Ionisation energy, electron affinity and minimum direct gap across films that contain phosphorus, as calculated

The ionisation energy, electron affinity and minimum direct gap shown for these 15 films that contain phosphorus are calculated values, obtained with PBE+D3 in SIESTA 5.4.2. The structures themselves come from an earlier relaxation with PBE.

```
crystal           crystal structure    film  ionisation energy (eV)  electron affinity (eV)  minimum direct gap (eV)
ZnGeP2(110)                   I-42d   5.8 Å                    5.37                   5.048                     0.43
Al5As4P(11-20)                  R3m   6.0 Å                    5.27                   4.951                     0.34
Al2AsP(010)                      Cm   6.0 Å                    5.27                   4.946                     0.32
AlIn4As4P(11-20)                R3m   6.4 Å                    5.03                   4.407                     0.78
GaInAsP(11-20)                 P3m1   6.2 Å                    5.27                   4.155                     1.47
GaP(110)                zinc blende   9.7 Å                    5.17                   4.131                     1.71
GaAlP2(010)                  Pmc2_1  13.4 Å                    5.36                   3.956                     1.69
GaIn2P3(100)                  I-4m2   8.2 Å                    5.13                   3.827                     1.37
AlIn4P5(100)                   Imm2   8.3 Å                    5.28                   3.808                     1.47
Ga5As3P2(11-20)                 R3m   8.0 Å                    5.01                   3.804                     1.60
InBSbP(11-20)                  P3m1   7.9 Å                    4.61                   3.747                     1.08
AlInP2(11-20)                   R3m   4.0 Å                    5.66                   3.526                     2.18
Al3As2P(11-20)                 P3m1   4.0 Å                    5.62                   3.514                     2.22
Al2GaP3(100)                  I-4m2   3.9 Å                    5.72                   3.474                     2.32
AlGa4P5(100)                    I-4   8.7 Å                    4.50                   3.283                     1.35
```

A larger electron affinity generally goes with a smaller minimum direct gap here, although individual crystals may not follow it. One pair that goes against it is GaP(110) and AlGa4P5(100). Although GaP(110) has the larger electron affinity, 4.131 eV compared with 3.283 eV, its minimum direct gap of 1.71 eV is larger than the 1.35 eV of AlGa4P5(100). No other crystal in the table reaches the electron affinity of ZnGeP2(110), 5.048 eV, and none falls below that of AlGa4P5(100), 3.283 eV.